Calculations with WC in GPAW provide the electron affinity, ionisation energy and minimum direct gap of 6 films with (010) faces that contain oxygen, which are set out in the table below. The geometries were not relaxed anew here, but taken from an earlier relaxation with PBEsol.

```
crystal         crystal structure    film  electron affinity (eV)  ionisation energy (eV)  minimum direct gap (eV)
HfO2(010)                  P2_1/c  10.3 Å                     1.7                     3.6                      1.9
Zn3CdO4(010)                   Cm   8.3 Å                     5.0                     5.9                      1.0
TiO2(010)                    Pbca   9.2 Å                     5.5                     7.9                      2.5
NaLiAl2O4(010)               C2/m   7.1 Å                     2.1                     5.3                      3.2
GeSnO4(010)                  Cmmm   9.8 Å                     6.3                     7.1                      0.9
Ta2O5(010)                   Cmmm  13.0 Å                     5.0                     5.7                      1.7
```

Within this set, GeSnO4(010) has the largest electron affinity, at 6.3 eV, whereas HfO2(010) has the smallest electron affinity, at 1.7 eV. In most cases, a crystal whose ionisation energy is higher than that of another also has the larger electron affinity of the two, though some pairs depart from this pattern. The comparison between TiO2(010) and GeSnO4(010) does not fit this picture. The ionisation energy of TiO2(010) is 7.9 eV, higher than the 7.1 eV of GeSnO4(010), but the electron affinity of TiO2(010) is smaller, at 5.5 eV compared with 6.3 eV.